Using FLEUR MaX-R8.1, I obtained the densities of states near the Fermi level of 16 crystals that contain gold at the PW91 level. These calculated values are listed in the table. The crystal structures were relaxed beforehand with PBEsol. Unlike the other columns, the mean atomic mass is not a result of the calculations but is fixed by the formula.

| crystal | structure | DOS within 0.2 eV of the Fermi level (states/eV per atom) | mean atomic mass (u) |
|---|---|---|---|
| BeAu | CsCl type | 0.235 | 103 |
| Cu5AuSn2 | Amm2 | 0.258 | 94 |
| InCu2Au | P3m1 | 0.265 | 110 |
| AgAu | P3m1 | 0.272 | 152 |
| GaAu5 | R32 | 0.324 | 176 |
| In2Au | antifluorite | 0.348 | 142 |
| In3Au2Sn | R3m | 0.357 | 143 |
| In3NiAu2 | P3m1 | 0.367 | 133 |
| AuPd5Sn2 | Amm2 | 0.374 | 121 |
| AuPtGe2 | Pnnm | 0.378 | 134 |
| In3Au2Bi | R3m | 0.390 | 158 |
| Ni2AuBi | Heusler | 0.532 | 131 |
| NiAu2Sn | F-43m | 0.534 | 143 |
| Ni5AuSn2 | Amm2 | 0.588 | 91 |
| Ni2AuSb | Heusler | 0.594 | 109 |
| TmInAu2 | Heusler | 3.306 | 169 |

The mean atomic masses and densities of states near the Fermi level in the table do not vary together in any evident manner. In this set, the density of states near the Fermi level is highest for TmInAu2 and lowest for BeAu, at 3.306 states/eV per atom and 0.235 states/eV per atom respectively.